Band gaps across crystals that contain tin

Using VASP with evGW@r2SCAN, we computed the band gaps of 9 crystals that contain tin. The table summarizes the results. Geometries were relaxed with HSE06 before the runs reported here. No calculation is needed for the mean atomic mass, which the formula fixes.

```
crystal      structure  band gap (eV)  mean atomic mass (u)
GeSnC2           P-4m2            1.8                  53.8
Si5SnN8             Pm            5.5                  26.5
Cd4SiSnO8         P2/m            2.3                  51.7
Li8ZrSnO8         Amm2            6.6                  21.9
ZnSnAs2          I-42d            0.7                  83.5
SiGe2SnC4   I2_12_12_1            2.1                  42.5
CsSnI3            Cmcm            3.1                 126.5
Si3Sn3N8            C2            3.2                  39.5
SiGe4Sn3C8        Fmm2            2.1                  48.2
```

The largest band gap in the table belongs to Li8ZrSnO8 (6.6 eV), the smallest to ZnSnAs2 (0.7 eV). On the whole, entries whose mean atomic mass is higher show a smaller band gap. Compare CsSnI3 and SiGe2SnC4: CsSnI3 has the higher mean atomic mass, 126.5 u against 42.5 u, yet its band gap of 3.1 eV is larger than the 2.1 eV found for SiGe2SnC4.